### The density, Young's modulus and mean nearest-neighbour distance of crystals of four elements

This section turns to 14 crystals of four elements, whose density, Young's modulus and mean nearest-neighbour distance were computed with PET-OMAD-S as implemented in UPET and are listed in the table that follows. It should be kept in mind that the mean atomic mass is determined by the formula and is not an outcome of the calculations.

| crystal | structure | density (g/cm³) | Young's modulus (GPa) | mean atomic mass (u) | mean nearest-neighbour distance (Å) |
|---|---|---|---|---|---|
| Li2AlGa2As | P3m1 | 4.01 | 65 | 42.54 | 2.63 |
| Al4GaSb4As | Cm | 4.43 | 75 | 73.96 | 2.59 |
| Hf3TiAlSi3 | Pm | 8.62 | 205 | 86.82 | 2.55 |
| GaCdPd10As2 | Pmmm | 10.70 | 158 | 99.73 | 2.55 |
| Ta2Nb2AsP3 | C2 | 9.32 | 245 | 89.44 | 2.52 |
| Sc2NbVSi4 | Pm | 4.60 | 207 | 43.26 | 2.50 |
| AlGaInAs3 | P1 | 4.93 | 79 | 72.72 | 2.48 |
| Zn2Cd4Se3S3 | Pm | 5.17 | 52 | 76.12 | 2.46 |
| TiWSeS | P3m1 | 9.47 | 255 | 85.68 | 2.45 |
| SrLi2GeS4 | I-42m | 3.08 | 55 | 37.80 | 2.38 |
| Ta3VC2N2 | P3m1 | 12.87 | 436 | 80.73 | 2.18 |
| Hf2Ti2CN | I-4m2 | 9.26 | 232 | 79.79 | 2.15 |
| TiTaSiC3 | C222_1 | 6.53 | 183 | 48.82 | 1.96 |
| Al3Ga3AsN5 | Cm | 4.81 | 202 | 36.26 | 1.95 |

As a rough tendency, rather than a strict rule, the density is higher for those crystals whose Young's modulus is higher. An exception can be seen in Sc2NbVSi4 compared with GaCdPd10As2, since Sc2NbVSi4 has a higher Young's modulus (207 GPa as opposed to 158 GPa) but a lower density (4.60 g/cm³ as opposed to 10.70 g/cm³). Although the Young's modulus of Hf3TiAlSi3 (205 GPa) is almost identical to that of Sc2NbVSi4 (207 GPa), the two differ markedly in density, with 8.62 g/cm³ against 4.60 g/cm³.